## Crystals of two elements: calculated Young's modulus, density and transverse speed of sound

Calculated values of Young's modulus, density and transverse speed of sound are given below for 16 crystals of two elements. All were obtained with EAM in LAMMPS.

| crystal | structure | Young's modulus (GPa) | density (g/cm³) | transverse speed of sound (km/s) |
|---|---|---|---|---|
| Ta3W5 | Pmmm | 304.6 | 18.4 | 2.520 |
| TiMo3 | Cmmm | 245.8 | 8.7 | 3.293 |
| AgMo3 | P2/m | 229.3 | 10.0 | 2.974 |
| TiMo | CsCl type | 221.2 | 7.3 | 3.425 |
| CoNi4 | C2/m | 210.8 | 8.9 | 3.012 |
| TiMo2 | cubic Laves | 182.8 | 7.6 | 3.038 |
| Co5Cu | Cm | 174.6 | 8.8 | 2.721 |
| CoCu | R-3m | 159.9 | 8.9 | 2.621 |
| Co3Cu5 | P2/m | 153.3 | 8.9 | 2.567 |
| CoPt | Pmma | 144.6 | 16.6 | 1.769 |
| CoCu4 | I4/m | 142.2 | 8.9 | 2.462 |
| CuPd3 | Cmmm | 136.7 | 11.2 | 2.105 |
| FePd | NiAs type | 127.4 | 10.1 | 2.145 |
| CoAu4 | I4/m | 102.1 | 17.8 | 1.429 |
| NiAg | R-3m | 101.2 | 9.5 | 1.974 |
| Cu5Ag | P4/mmm | 78.8 | 9.0 | 1.778 |

The Young's modulus and the transverse speed of sound tend to rise together, with a higher Young's modulus usually accompanied by a higher transverse speed of sound. One departure from this is found for Ta3W5 compared with TiMo2. The Young's modulus is higher for Ta3W5 (304.6 GPa against 182.8 GPa), but the transverse speed of sound is lower (2.520 km/s against 3.038 km/s). Averaged over the 3 crystals that contain titanium, the transverse speed of sound is 3.252 km/s. For the remaining crystals the average is 2.314 km/s.